Using VASP, PBE+D3 calculations were carried out for 6 crystals with the hcp structure. The table holds their calculated volume per atom and lattice parameter c.

| crystal | volume per atom (Å³) | c (Å) |
|---|---|---|
| Zn | 14.2 | 4.7865 |
| In | 26.8 | 5.3385 |
| Cd | 21.7 | 5.6095 |
| Ag | 16.9 | 4.7521 |
| Be | 7.6 | 3.5300 |
| Mg | 22.0 | 5.1017 |

- The lattice parameter c mostly rose with the volume per atom across the table.
- In (volume per atom 26.8 Å³, lattice parameter c 5.3385 Å) and Cd (volume per atom 21.7 Å³, lattice parameter c 5.6095 Å) did not fit: the crystal with the larger volume per atom had the smaller lattice parameter c.
- The largest lattice parameter c in the table belonged to Cd (5.6095 Å), the smallest to Be (3.5300 Å).